Crystals that contain oxygen, calculated band gap and formation energy

The table lists band gap and formation energy for 13 crystals that contain oxygen, calculated with PBE in SIESTA 5.4.2.

| crystal | structure | band gap (eV) | formation energy (eV/atom) |
|---|---|---|---|
| TaNbAs2O10 | Pmc2_1 | 2.60 | -1.8102 |
| NaLiTa2O6 | Amm2 | 2.46 | -2.6943 |
| SrCaMoO4 | I4mm | 0.00 | -2.5972 |
| HfTiGe2O8 | C222 | 2.87 | -2.3325 |
| ZrTi2NbO8 | Imm2 | 0.00 | -3.0486 |
| CaIrO3 | Cmcm | 0.00 | -1.7535 |
| NaCuO | half-Heusler | 0.00 | -0.4976 |
| Mg3P2O8 | R-3m | 4.33 | -2.3543 |
| Li2TaVO6 | R3 | 2.44 | -2.5627 |
| LaTa2AlO8 | P2 | 3.58 | -2.9975 |
| MoSnH2O6 | R-3 | 1.58 | -1.2508 |
| CaNb2PbO6 | P4/mmm | 0.00 | -2.4570 |
| InAg7O4 | C2/m | 0.00 | -0.1613 |

Averaged over the 3 crystals that contain calcium, the band gap is 0.00 eV. For the rest it is 1.99 eV. The formation energy varies without clear regard to the band gap.

Calculations of this kind do not show whether all of these crystals can be made, and some exist only on paper.